Listed here are the product of resistivity and mean free path and bulk modulus of 8 crystals of four elements, each value calculated with PBEsol in the unnamed plane-wave code.

| crystal | structure | resistivity × mean free path (×10⁻¹⁶ Ω m²) | bulk modulus (GPa) |
|---|---|---|---|
| NbAlPC | P3m1 | 15.73 | 138.5 |
| ZrHfAsC | P3m1 | 13.90 | 168.3 |
| TiAlNiCu | F-43m | 15.75 | 165.4 |
| TaMoCO | P3m1 | 10.45 | 271.9 |
| ZrHf2TiN2 | Amm2 | 14.83 | 201.9 |
| TiAlRuW | F-43m | 7.01 | 210.8 |
| TaAlCoRh | P4mm | 9.04 | 226.1 |
| HfTaNbC3 | Imm2 | 9.77 | 304.9 |

The product of resistivity and mean free path and the bulk modulus tend to move in opposite directions, with some exceptions. One deviation concerns TaMoCO and TiAlRuW: with 10.45 ×10⁻¹⁶ Ω m² against 7.01 ×10⁻¹⁶ Ω m², TaMoCO has the larger product of resistivity and mean free path, yet its bulk modulus, 271.9 GPa, is higher than the 210.8 GPa of TiAlRuW. In this table the highest bulk modulus belongs to HfTaNbC3, with 304.9 GPa, and the lowest bulk modulus to NbAlPC, with 138.5 GPa. Calculations of this kind do not show whether all of these crystals can be made, and some of them exist only on paper.